Table of density of states near the Fermi level and formation energy for crystals of three elements

This table holds the density of states near the Fermi level and formation energy that I calculated for 8 crystals of three elements. The calculations were done with PBE in GPAW. The mean atomic mass is not a result of the calculations. It follows directly from the formula.

| crystal | mean atomic mass (u) | DOS within 0.2 eV of the Fermi level (states/eV per atom) | formation energy (eV/atom) |
|---|---|---|---|
| NaTiO3 (P4mm) | 24 | 0.599 | −2.1609 |
| MnAl2Ag (P4/mmm) | 54 | 0.448 | −0.1745 |
| Cu3TeC (Amm2) | 66 | 0.521 | 0.6105 |
| Mg2Cu3Au (R-3m) | 73 | 0.426 | −0.2428 |
| Ga2SbAs3 (Imm2) | 81 | 0.198 | −0.0564 |
| Cu2AgSn (Ama2) | 88 | 0.276 | 0.0485 |
| CaAu2Si2 (I4/mmm) | 98 | 0.289 | −0.4863 |
| Hf2Ni2Sn (P4/mbm) | 119 | 0.426 | −0.5632 |

I find the highest density of states near the Fermi level for NaTiO3 (0.599 states/eV per atom) and the lowest for Ga2SbAs3 (0.198 states/eV per atom). On the whole, a higher mean atomic mass goes with a lower density of states near the Fermi level in this table. An exception is Hf2Ni2Sn: its mean atomic mass (119 u) is higher than that of Ga2SbAs3 (81 u), yet its density of states near the Fermi level (0.426 states/eV per atom) is higher than that of Ga2SbAs3 (0.198 states/eV per atom).